Computed density, volume per atom, effective electron mass and minimum direct gap for crystals of space group P-6m2

Here are 8 crystals of space group P-6m2. We calculated their density, volume per atom, effective electron mass and minimum direct gap with optB86b-vdW, using VASP 6.6.1.

```
crystal   density (g/cm³)  volume per atom (Å³)  electron mass (mₑ)  minimum direct gap (eV)
GaInS2                4.3                24.101                 0.2                     1.00
GaBPN                 3.3                15.732                 0.2                     0.88
Ca2ZnO3               3.6                14.879                 0.3                     1.72
WMoSe2S2              7.2                19.171                 0.6                     0.64
AlBPN                 2.2                15.481                 0.2                     0.83
B2PN                  2.1                13.148                 0.1                     0.50
InBPN                 4.1                17.247                 0.2                     0.86
Li6AsP                2.0                15.253                 0.3                     2.10
```

Put the volume per atom next to the density. Mostly, when one goes up, so does the other. The trend isn't perfect. Compare AlBPN with Ca2ZnO3. Volume per atom: 15.481 Å³ and 14.879 Å³. Density: 2.2 g/cm³ and 3.6 g/cm³. So AlBPN has the larger volume per atom, but its density is lower. The density comes from two numbers. One is the mean atomic mass, in u. The other is the volume per atom, in Å³. Divide the first by the second and multiply by 1.6605 for g/cm³. For the density, the two ends are WMoSe2S2 at 7.2 g/cm³ and Li6AsP at 2.0 g/cm³. Follow one element down its group: AlBPN 2.2 g/cm³, GaBPN 3.3 g/cm³, InBPN 4.1 g/cm³. The density increases at every step.